## Calculated density and mean nearest-neighbour distance for crystals that contain selenium

Below are the density and mean nearest-neighbour distance of 11 crystals that contain selenium. None of these numbers are measured. They come from optB88-vdW calculations done in Quantum ESPRESSO.

```
crystal	density (g/cm³)	mean nearest-neighbour distance (Å)
Na3CaYSe4 (P-43m)	3.1	2.81
Sc2AgAsSe2 (I-4m2)	4.3	2.60
Cd2SeS (P3m1)	5.0	2.60
ZrSe2 (CdI2 type)	5.4	2.70
In2AgAsSe2 (I-4m2)	5.5	2.66
CuSe (P4_2/mmc)	5.6	2.42
SbAsTeSe2 (R3m)	5.9	2.82
BiSbTeSe2 (R3m)	6.7	2.94
Hg2SeS (P3m1)	7.4	2.63
CoSe (NiAs type)	7.8	2.46
HgSe (rock salt)	9.5	2.90
```

In this table there is no clear relation between the mean nearest-neighbour distance and the density. With mean nearest-neighbour distances of 2.81 Å and 2.82 Å, Na3CaYSe4 and SbAsTeSe2 are very close in mean nearest-neighbour distance. Their densities, 3.1 g/cm³ and 5.9 g/cm³, are not. The highest density in the table belongs to HgSe (9.5 g/cm³), and the lowest to Na3CaYSe4 (3.1 g/cm³).